A table of distance to the site's neighbours and change in volume per atom for copper-doped crystals

Using VASP with PBE+D3(BJ), I calculated the distance to the site's neighbours and change in volume per atom of 10 copper-doped crystals, and these are the values.

```
crystal,crystal structure,defect,mean distance to neighbours (Å),change in volume (%)
BeI2,Ibam,"Cu-doped, cell of 30 atoms",2.57,-0.210
NiO2,P-3m1,"Cu-doped, −0.5% biaxial strain in the (0001) plane, cell of 27 atoms",1.93,-0.393
MgAl2Se2S2,R-3m,"Cu-doped, −2.4% biaxial strain in the (0001) plane, cell of 28 atoms",2.46,-0.422
ZnSiN2,R3m,"Cu-doped, cell of 28 atoms",1.98,-0.678
MnCl2,P4_2/nmc,"Cu-doped, cell of 24 atoms",2.28,-1.640
ZnSnTe2,R3m,"Cu-doped, cell of 28 atoms",2.52,-1.791
MnBi2Te4,R-3m,"Cu-doped, cell of 28 atoms",2.82,-1.844
CdMoTeO6,P-42_1m,"Cu-doped, cell of 36 atoms",2.01,-1.853
Mg2IBr3,P3m1,"Cu-doped, cell of 24 atoms",2.65,-1.926
HgIBr,P-4m2,"Cu-doped, cell of 24 atoms",2.44,-3.370
```

Of all entries, Cu-doped MnBi2Te4 shows the largest distance to the site's neighbours, at 2.82 Å, while the smallest distance to the site's neighbours belongs to Cu-doped NiO2, at 1.93 Å. In this table I see no clear relation between the change in volume per atom and the distance to the site's neighbours. The mean distance to the site's neighbours is 2.55 Å for the 3 crystals that contain iodine and 2.29 Å for the remaining ones. For Cu-doped MnBi2Te4 the change in volume per atom is -1.844 % and the distance to the site's neighbours 2.82 Å. For Cu-doped CdMoTeO6 the change in volume per atom is similar at -1.853 %, but the distance to the site's neighbours is clearly different at 2.01 Å.